In the following table, 7 crystals of space group P3m1 are compared by their Debye temperature, volume per atom and estimated Vickers hardness, as calculated with PBEsol in the unnamed code.

| crystal | elastic Debye temperature (K) | volume per atom (Å³) | estimated Vickers hardness (GPa) |
|---|---|---|---|
| AlIn5As3P3 | 282.7 | 25.8 | 5 |
| Ga4SbAs2P | 314.1 | 23.4 | 6 |
| Al3SbAsP | 367.9 | 24.0 | 6 |
| GaIn3N4 | 406.5 | 14.5 | 9 |
| Al6SbP5 | 451.0 | 21.7 | 6 |
| AlGa3In2N6 | 519.6 | 12.5 | 12 |
| Al2GaN3 | 776.2 | 10.8 | 17 |

Crystals with a higher estimated Vickers hardness generally have a smaller volume per atom. The largest volume per atom belongs to AlIn5As3P3 (25.8 Å³), the smallest to Al2GaN3 (10.8 Å³). For the 4 crystals that contain phosphorus, the mean volume per atom comes to 23.7 Å³, whereas the other crystals average 12.6 Å³.